### Crystals of three elements: net spin moment per atom and density of states near the Fermi level

For 8 crystals of three elements we calculated net spin moment per atom and density of states near the Fermi level with LDA (VWN), using FLEUR MaX-R8.1, and collected the results in the table. Before these calculations, the structures were relaxed with PBEsol. The mean atomic mass is not a result of the calculations. It follows directly from the formula.

| crystal | net moment per atom (μB) | DOS within 0.2 eV of the Fermi level (states/eV per atom) | mean atomic mass (u) |
|---|---|---|---|
| FeCo2Ni (I4/mmm) | 1.6 | 1.056 | 58 |
| FeCoNi2 (R-3m) | 1.3 | 1.128 | 58 |
| Fe2Pd5Pt (P4/mmm) | 1.1 | 1.083 | 105 |
| MnCoNi6 (R-3m) | 0.9 | 1.442 | 58 |
| CoNiRu2 (Cm) | 0.2 | 1.386 | 80 |
| VNiAs2 (Pmn2_1) | 0.0 | 0.923 | 65 |
| AlCo4Mo (F-43m) | 0.0 | 1.394 | 60 |
| TlCuF4 (R-3m) | 0.0 | 0.770 | 57 |

For these crystals, the density of states near the Fermi level and the net spin moment per atom show no evident connection. A mean net spin moment per atom of 1.3 μB holds for the 3 crystals that contain iron, compared with 0.2 μB for the others.